## Crystals of space group C2: density and mean nearest-neighbour distance

The table lists the density and mean nearest-neighbour distance of 11 crystals of space group C2, calculated with PET-MAD-S 1.6 in UPET 0.3.1. Mean atomic masses are given for reference. They follow from the chemical formulas and are not results of the calculations.

```
crystal      density (g/cm³)  mean atomic mass (u)  mean nearest-neighbour distance (Å)
AgAuPb3               11.552                 185.3                                 2.92
In2AgAuI2N2            6.981                 102.0                                 2.32
ZrHfSi2Ge2             7.599                  78.5                                 2.68
W2MoSi5Ge              9.228                  75.2                                 2.56
Al3In2As5              4.564                  68.5                                 2.49
TiMoBi2O8              7.299                  57.5                                 1.91
Si5Ge7                 4.151                  54.1                                 2.39
Ti4Si7Ge               4.525                  38.4                                 2.52
HfSi2O6                4.029                  36.7                                 1.65
KLiNb2O6               3.935                  32.8                                 2.02
SiC3                   3.474                  16.0                                 1.67
```

The largest mean nearest-neighbour distance in the table belongs to AgAuPb3 (2.92 Å), the smallest to HfSi2O6 (1.65 Å). The mean nearest-neighbour distance generally follows the density. A higher density usually comes with a larger mean nearest-neighbour distance, though not in every case. The trend does not hold everywhere. Compared with Si5Ge7, TiMoBi2O8 has a higher density (7.299 g/cm³ against 4.151 g/cm³), but its mean nearest-neighbour distance is smaller (1.91 Å against 2.39 Å).